Crystals of space group P4/mmm that contain oxygen: volume per atom and density

For 10 crystals of space group P4/mmm that contain oxygen, we calculated the volume per atom and density with PBE+U, running VASP. Here is what came out. The mean atomic mass needs no calculation, since the formula fixes it.

```
crystal     volume per atom (Å³)  mean atomic mass (u)  density (g/cm³)
LaBi2ClO4                  18.38                 82.04            7.411
LuBi2ClO4                  16.97                 86.55            8.469
SrZr2SnO6                  14.54                 48.48            5.536
SrCaZr2O6                  14.36                 40.61            4.696
SrHf2SnO6                  14.17                 65.93            7.726
Ba3Ti2SnO9                 13.85                 51.36            6.160
NaLaHf2O6                  13.81                 61.49            7.391
Ba2TiTaO6                  13.79                 59.95            7.218
SrTi2SnO6                  12.46                 39.81            5.305
NaLaTi2O6                  12.18                 35.36            4.820
```

LaBi2ClO4 comes out on top for volume per atom with 18.38 Å³, while NaLaTi2O6 sits at the bottom with 12.18 Å³. Where the volume per atom is larger, the mean atomic mass is usually higher too. The trend does not hold for SrZr2SnO6 compared with NaLaHf2O6. With 14.54 Å³ against 13.81 Å³, SrZr2SnO6 has the larger volume per atom, but its mean atomic mass of 48.48 u is lower than that of NaLaHf2O6, which is 61.49 u. If we take only the 4 crystals that contain titanium, their mean volume per atom is 13.07 Å³, while the rest of the table averages 15.37 Å³. Along SrTi2SnO6 12.46 Å³, SrZr2SnO6 14.54 Å³, SrHf2SnO6 14.17 Å³, where only one element moves down its group, the volume per atom shows no steady trend.